Calculated outward shift of the neighbours, defect formation energy and maximum shift of a host atom of point defects in crystals that contain germanium

This table gathers outward shift of the neighbours, defect formation energy and maximum shift of a host atom for 9 point defects in crystals that contain germanium. All of them came from LDA calculations run in GPAW.

| crystal | crystal structure | defect | mean outward shift of neighbours (Å) | defect formation energy (eV) | max. shift of a host atom (Å) |
|---|---|---|---|---|---|
| SiGe10Sn | Pm | Ge vacancy (site 7 of 10), cell of 23 atoms | -0.509 | 1.9 | 1.69 |
| SiGe7 | R3 | Si vacancy, cell of 31 atoms | -0.382 | 0.8 | 1.12 |
| GeO2 | P3_221 | O vacancy, cell of 26 atoms | -0.260 | 0.6 | 0.34 |
| Si5Ge | C2/m | Si vacancy (site 3 of 5), cell of 23 atoms | -0.148 | 2.7 | 0.31 |
| Si14GeSn | P-42m | Si vacancy (site 5 of 5), cell of 31 atoms | -0.186 | 3.5 | 0.20 |
| Si5GeN8 | Pm | Si vacancy (site 5 of 5), cell of 27 atoms | 0.084 | 12.3 | 0.20 |
| Ti2Pt2SiGe | P-4m2 | Pt-on-Ti antisite (site 1 of 2), cell of 24 atoms | 0.074 | 4.0 | 0.11 |
| Si2Ge | P3m1 | Si-on-Ge antisite (site 2 of 4), cell of 48 atoms | -0.032 | -0.1 | 0.04 |
| WMoSi3Ge | P4mm | W-on-Si antisite (next to 4 Ge, 4 Mo, 1 Si and 1 W), cell of 24 atoms | 0.017 | 3.7 | 0.03 |

Broadly, the crystals with the larger outward shifts of the neighbours were those with the smaller maximum shifts of a host atom. Not every pair followed this tendency. The Si vacancy in Si5GeN8 had the larger outward shift of the neighbours (0.084 Å against -0.032 Å for the Si-on-Ge antisite in Si2Ge), yet its maximum shift of a host atom was larger: 0.20 Å against 0.04 Å.

Each defect carried no charge, and its energy was counted relative to the pure elements with which atoms were exchanged.